### Calculated maximum shift of a host atom, outward shift of the neighbours and density of states near the Fermi level for point defects in crystals that contain tin

Using GPAW with PBE, we obtained the maximum shift of a host atom, outward shift of the neighbours and density of states near the Fermi level of 6 point defects in crystals that contain tin, listed in the table below.

```
crystal     crystal structure                                                                       defect  max. shift of a host atom (Å)  mean outward shift of neighbours (Å)  DOS within 0.4 eV of the Fermi level (states/eV per atom)
Ge2SnPb2C                P3m1                                                 Sn vacancy, cell of 23 atoms                           2.64                                  -2.6                                                      0.377
Ge5Sn                    P3m1                                                 Sn vacancy, cell of 23 atoms                           0.55                                  -0.3                                                      0.260
SnGeSiC                   R3m  Sn-on-Ge antisite, −2% biaxial strain in the (0001) plane, cell of 28 atoms                           0.13                                   0.1                                                      0.099
Si2Ge3Sn                 P3m1                                          Ge-on-Sn antisite, cell of 24 atoms                           0.14                                  -0.1                                                      0.074
Ge2Sn                    P3m1                                   Sn vacancy (site 2 of 2), cell of 23 atoms                           0.48                                  -0.3                                                      0.286
Si4Ge2SnC3               P3m1                                   Si vacancy (site 3 of 4), cell of 29 atoms                           0.79                                   0.6                                                      0.245
```

The density of states near the Fermi level spans from 0.074 states/eV per atom for the Ge-on-Sn antisite in Si2Ge3Sn to 0.377 states/eV per atom for the Sn vacancy in Ge2SnPb2C. Crystals with a larger outward shift of the neighbours mostly have a lower density of states near the Fermi level. An exception appears between the Si vacancy in Si4Ge2SnC3 (outward shift of the neighbours 0.6 Å, density of states near the Fermi level 0.245 states/eV per atom) and the Ge-on-Sn antisite in Si2Ge3Sn (outward shift of the neighbours -0.1 Å, density of states near the Fermi level 0.074 states/eV per atom). The outward shift of the neighbours is larger for the Si vacancy in Si4Ge2SnC3, but its density of states near the Fermi level is higher. The mean density of states near the Fermi level is 0.139 states/eV per atom for the 3 crystals that contain silicon and 0.308 states/eV per atom for the remaining ones.